The table lists the calculated maximum atomic spin moment and gap between filled and empty levels of 8 point defects in crystals that contain barium, obtained at the PBEsol level with CP2K 2026.2. The atomic positions and cells came from an earlier relaxation with r2SCAN.

| crystal | crystal structure | defect | max. spin moment of an atom (μB) | gap between filled and empty levels (eV) |
|---|---|---|---|---|
| Ba2ZrO4 | I4/mmm | V-doped, cell of 35 atoms | 1.023 | 0.5 |
| Ba2ZrTiO6 | Fm-3m | Ba vacancy, cell of 39 atoms | 0.000 | 0.0 |
| BaI2 | P-62m | Ba vacancy (site 1 of 2), cell of 26 atoms | 0.000 | 0.0 |
| Ba2SrTi3O9 | Amm2 | Fe-doped, cell of 30 atoms | 3.196 | 0.4 |
| BaSrTi2O6 | P4mm | 16.7% N | 0.800 | 0.0 |
| BaBr2 | Pnma | Se-doped, cell of 24 atoms | 0.893 | 0.6 |
| Ba3HfTi2O9 | Amm2 | 5.56% N | 0.864 | 0.0 |
| Ba2ZnAsN | P2_1/m | N interstitial, cell of 31 atoms | 0.398 | 0.2 |

Where the gap between filled and empty levels was larger, the maximum atomic spin moment was usually larger too. A counterexample came from Se-doped BaBr2 and Fe-doped Ba2SrTi3O9: with 0.6 eV the gap between filled and empty levels of Se-doped BaBr2 was larger than the 0.4 eV of Fe-doped Ba2SrTi3O9, but its maximum atomic spin moment of 0.893 μB was smaller than 3.196 μB.